Calculated density, mean nearest-neighbour distance, maximum zone-centre phonon frequency without LO shift and minimum optical phonon frequency of crystals of space group Cmmm

We look at the density, mean nearest-neighbour distance, maximum zone-centre phonon frequency without LO shift and minimum optical phonon frequency of 10 crystals of space group Cmmm. The numbers are calculated, not measured. The method is r2SCAN, and the program is the unnamed code.

```
crystal      density (g/cm³)  mean nearest-neighbour distance (Å)  max. phonon at Γ, no LO shift (cm⁻¹)  min. optical phonon at Γ (cm⁻¹)
CdCo6Hg2Si3             10.5                                 2.43                                391.69                             78.1
Li2CdCo6Si3              6.9                                 2.37                                456.97                            127.6
Bi4TeSO4                 9.2                                 2.53                                468.30                            -54.9
Ti3NbN4                  6.2                                 2.12                                598.79                            146.5
NbGeO4                   6.0                                 1.91                                789.91                            137.7
SiSn3O8                  6.5                                 1.90                                812.47                            132.2
ThMoB4                   9.0                                 2.06                                868.07                            127.9
BaMgC4                   3.0                                 1.69                               1936.55                           -239.1
SrMgC4                   2.6                                 1.65                               1969.54                           -164.1
CaMgC4                   2.1                                 1.61                               1987.54                           -139.3
```

A larger mean nearest-neighbour distance usually means a lower maximum zone-centre phonon frequency without LO shift in this table. The link is a tendency, not an exact one. Compare Bi4TeSO4 with CdCo6Hg2Si3. The mean nearest-neighbour distance of Bi4TeSO4 is larger, 2.53 Å against 2.43 Å. But the maximum zone-centre phonon frequency without LO shift of Bi4TeSO4 is higher, 468.30 cm⁻¹ against 391.69 cm⁻¹.

CaMgC4 has the highest maximum zone-centre phonon frequency without LO shift here, 1987.54 cm⁻¹. CdCo6Hg2Si3 has the lowest, 391.69 cm⁻¹. Down one group, in the series CaMgC4 1987.54 cm⁻¹, SrMgC4 1969.54 cm⁻¹, BaMgC4 1936.55 cm⁻¹, the maximum zone-centre phonon frequency without LO shift decreases steadily. The table lists negative phonon frequencies. By convention, a negative value here marks an imaginary frequency. The structure in this form is therefore not stable.